Table of maximum atomic spin moment and density of states near the Fermi level for films that contain iron

The unnamed code was used to calculate the maximum atomic spin moment and density of states near the Fermi level of 9 films that contain iron with r2SCAN, and the results were entered in the table. The geometries used here came from an earlier relaxation with PBEsol.

```
crystal        crystal structure                    film  max. spin moment of an atom (μB)  DOS within 0.2 eV of the Fermi level (states/eV per atom)
MnFe2Co(110)                P4mm                   5.9 Å                               3.6                                                        0.8
Fe2Ni(100)                  C2/m                   6.1 Å                               3.0                                                        0.8
Fe2B(101)                 I4/mcm                   6.4 Å                               2.7                                                        0.4
FeCoB2(100)                I-4m2                   4.4 Å                               2.4                                                        0.6
Fe3Sn(0001)                    –  8 Å, Sn at the surface                               2.8                                                        0.8
MnFe5(100)                  P2/m                   9.6 Å                               3.0                                                        0.7
ThFe2Si2(100)             I4/mmm                   6.0 Å                               2.0                                                        0.7
FeSn(10-10)               P6/mmm                   7.5 Å                               2.6                                                        0.7
FeCoNi(010)                    –  9 Å, Fe at the surface                               3.1                                                        0.9
```

MnFe2Co(110) showed the largest maximum atomic spin moment in the table (3.6 μB), while the smallest maximum atomic spin moment, 2.0 μB, was found for ThFe2Si2(100). A higher density of states near the Fermi level mostly went together with a larger maximum atomic spin moment. The tendency did not hold for ThFe2Si2(100) and Fe2B(101). With a higher density of states near the Fermi level (0.7 states/eV per atom against 0.4 states/eV per atom), ThFe2Si2(100) nevertheless had the smaller maximum atomic spin moment of the two (2.0 μB against 2.7 μB).